Single layers that contain bromine and their electron affinity, ionisation energy and net spin moment per atom

This table collects calculated electron affinity, ionisation energy and net spin moment per atom for 10 single layers that contain bromine, obtained with r2SCAN as implemented in VASP. With PBEsol, the crystal structures had been relaxed prior to the calculations reported here.

```
crystal     electron affinity (eV)  ionisation energy (eV)  net moment per atom (μB)
TiBr3                          5.0                   5.191                      0.25
Na2ReI4Br2                     4.9                   6.535                      0.33
Na2ReBr6                       4.9                   6.818                      0.33
Na2ReIBr5                      4.9                   6.701                      0.33
MgFeBr3Cl                      5.1                   5.599                      0.67
CrCoS2Br2                      5.5                   6.223                      0.50
NiSnBr4                        5.0                   5.907                      0.33
Na2ReI3Br3                     4.9                   6.571                      0.33
CrSBr                          5.3                   6.396                      1.00
CoNiBr4                        5.1                   6.395                      0.83
```

For net spin moment per atom, the extremes are CrSBr with 1.00 μB and TiBr3 with 0.25 μB. Where the electron affinity is larger, the net spin moment per atom is in most cases larger too. One case against the tendency: TiBr3, with a larger electron affinity than Na2ReI4Br2 (5.0 eV against 4.9 eV), has a net spin moment per atom of 0.25 μB, which is smaller than the 0.33 μB of Na2ReI4Br2. Likewise, the pair of CrCoS2Br2 and CoNiBr4 does not follow the pattern, since CrCoS2Br2 has the larger electron affinity (5.5 eV against 5.1 eV) while its net spin moment per atom (0.50 μB) is smaller than that of CoNiBr4 (0.83 μB). The 4 crystals that contain rhenium have a mean net spin moment per atom of 0.33 μB, while the others average 0.60 μB.